**Crystals of three elements compared by Young's modulus and volume per atom**

Below you'll find Young's modulus and volume per atom for 18 crystals of three elements. These are calculated values (MACE-MPA-0, run in MACE).

| crystal | Young's modulus (GPa) | volume per atom (Å³) |
|---|---|---|
| Ti2Co3Ag (R-3m) | 139.06 | 13.991 |
| Al2SiO5 (Cmcm) | 301.87 | 9.483 |
| TiTaRu4 (F-43m) | 150.56 | 15.411 |
| AlGaFe2 (P4/mmm) | 158.93 | 12.084 |
| CoCuRu (P3m1) | 236.50 | 12.452 |
| Hf3W2Si3 (P6_3/mcm) | 251.51 | 16.411 |
| MnZnSe2 (P-6m2) | 35.23 | 23.705 |
| Ni2PdSi3 (P4mm) | 148.14 | 12.425 |
| Ta3SnSe6 (P6_3/mcm) | 80.23 | 24.234 |
| ScGaO3 (R32) | 200.44 | 10.991 |
| Zr2HfO (C2/c) | 153.08 | 17.985 |
| CoReSi2 (P2_1) | 307.68 | 12.413 |
| GeCO4 (P1) | 67.35 | 13.169 |
| LiIn4Cu (I422) | 29.22 | 21.070 |
| CdSnO3 (Pca2_1) | 145.60 | 12.875 |
| Al4SbAs3 (Amm2) | 80.08 | 24.730 |
| Zr2FePt3 (R-3m) | 225.38 | 17.054 |
| Ga7As3P4 (R3m) | 101.53 | 22.028 |

Going up in Young's modulus, the volume per atom mostly goes down: a higher Young's modulus tends to come with a smaller volume per atom. One exception is Hf3W2Si3 compared with Ni2PdSi3: the Young's modulus of Hf3W2Si3 is higher (251.51 GPa against 148.14 GPa), but its volume per atom is larger, at 16.411 Å³ against 12.425 Å³. Al4SbAs3 has the largest volume per atom in the table (24.730 Å³), and Al2SiO5 has the smallest volume per atom (9.483 Å³).